**Calculated density and elastic constant C13 for crystals of space group P4/mmm**

Here are 16 crystals of space group P4/mmm, each with its density and elastic constant C13 as calculated by PBE. The calculations were run in CP2K 2026.2.

| crystal | density (g/cm³) | C13 (GPa) |
|---|---|---|
| TiSnPb2O6 | 8.396 | 99 |
| FeSi2 | 4.943 | 96 |
| Ti2InS4I | 3.551 | 37 |
| GaNi3Hg2 | 12.120 | 113 |
| Sr2AsH | 3.850 | 6 |
| Ba2HfNbO6 | 7.346 | 89 |
| PdW | 15.662 | 179 |
| LaSc2S4I | 3.244 | 31 |
| HgPt | 18.059 | 131 |
| LaSc2S4Cl | 2.824 | 35 |
| HfTiPb2O6 | 9.107 | 104 |
| Re3W | 20.313 | 301 |
| KNaTa2O6 | 6.851 | 74 |
| LaSc2S4Br | 3.052 | 33 |
| Ta2SiC | 11.889 | 77 |
| AuPt | 19.514 | 173 |

- There is a general tendency in the table for a higher density to go along with a higher elastic constant C13.
- One exception is Sr2AsH. Its density of 3.850 g/cm³ is higher than the 2.824 g/cm³ of LaSc2S4Cl, but its elastic constant C13, at 6 GPa, is lower than that of LaSc2S4Cl, at 35 GPa.
- If we separate the 4 crystals that contain sulfur from the rest, the mean elastic constant C13 comes to 34 GPa for that group and 120 GPa for the others.

It is worth keeping in mind that such calculations cannot tell whether every one of these crystals can be produced. Some of them are known only from theory.